# Computed effective electron mass and band gap across crystals that contain tellurium

Calculations with PBE in VASP gave the effective electron mass and band gap shown here. The set covers 11 crystals that contain tellurium. The mean atomic mass is not a calculated result. It follows from the formula.

```
crystal     structure  electron mass (mₑ)  band gap (eV)  mean atomic mass (u)
Sb4Te4SeS          Pm               0.154           0.30                 110.8
Cd8TeSe4S3        R3m               0.065           0.42                  89.9
Ag3TeS3Cl         R3m               0.251           1.10                  72.9
Mg2Zn5Te6S        R3m               0.158           0.69                  83.8
MgZnTe2         P-4m2               0.127           1.48                  86.2
Mg4Te2SeS        P4mm               0.268           0.97                  57.9
Ge2SnTe2S          Cm               0.231           0.60                  91.9
Mo2TeSO12        I4mm               1.471           1.08                  34.0
Ga2HgTe4          I-4               0.079           0.65                 121.5
Cs2Ga2TeS3         P1               0.795           2.46                  78.6
MgPbTeSe          R3m               0.227           0.55                 109.5
```

Top of the range in band gap: Cs2Ga2TeS3, 2.46 eV. Bottom: Sb4Te4SeS, 0.30 eV. A larger band gap usually goes with a lower mean atomic mass in this table. The trend fails for MgZnTe2 against Mg4Te2SeS. Band gap: 1.48 eV and 0.97 eV. Mean atomic mass: 86.2 u and 57.9 u. The mean atomic mass of MgZnTe2 is higher despite the larger band gap. Group 1: the 4 crystals that contain selenium, mean band gap 0.56 eV. Group 2: all others, mean band gap 1.15 eV. With PBE, calculated band gaps usually come out below the measured ones.